### Calculated ionisation energy and band gap of films that contain phosphorus

The following table covers 13 films that contain phosphorus. The ionisation energy and band gap given there were calculated in the unnamed plane-wave code with r2SCAN+D3(BJ)-ATM.

| crystal | crystal structure | film | ionisation energy (eV) | band gap (eV) |
|---|---|---|---|---|
| In4AsP3(11-20) | P3m1 | 10.5 Å | 5.4 | 1.541 |
| BP(11-20) | R-3m | 9.7 Å | 5.5 | 0.603 |
| Ga2SbP(11-20) | R3m | 8.3 Å | 5.1 | 1.148 |
| CsCd4P3(11-20) | R-3m | 6.5 Å | 4.2 | 0.441 |
| Sr2ZnAsP(110) | Cmc2_1 | 16.3 Å | 2.7 | 1.050 |
| AlGa3As2P2(010) | Cm | 9.8 Å | 5.5 | 1.157 |
| Al6As5P(10-10) | P31m | 12.1 Å | 5.7 | 2.009 |
| RuPSe(010) | P2_1/c | 5.9 Å | 5.1 | 0.357 |
| InP(11-20) | wurtzite | 8.4 Å | 5.6 | 1.882 |
| ZnAlPS(11-20) | R3m | 17.2 Å | 6.0 | 2.230 |
| SrCaZn4P4(010) | C2/m | 8.0 Å | 4.2 | 1.597 |
| BaNaP(10-10) | P-62m | 13.6 Å | 2.4 | 0.895 |
| GaIn4P5(11-20) | R3m | 8.2 Å | 5.5 | 1.631 |

The highest ionisation energy belongs to ZnAlPS(11-20) (6.0 eV), and the lowest ionisation energy to BaNaP(10-10) (2.4 eV). Crystals with a larger band gap tend, on the whole, to have a higher ionisation energy as well. For SrCaZn4P4(010) and BP(11-20) the tendency is reversed. The band gap is 1.597 eV for SrCaZn4P4(010) and 0.603 eV for BP(11-20), while the ionisation energy is 4.2 eV and 5.5 eV, so that the ionisation energy of SrCaZn4P4(010) is lower despite its larger band gap. The mean ionisation energy is 5.7 eV for the 3 crystals that contain aluminium, against 4.6 eV for the rest.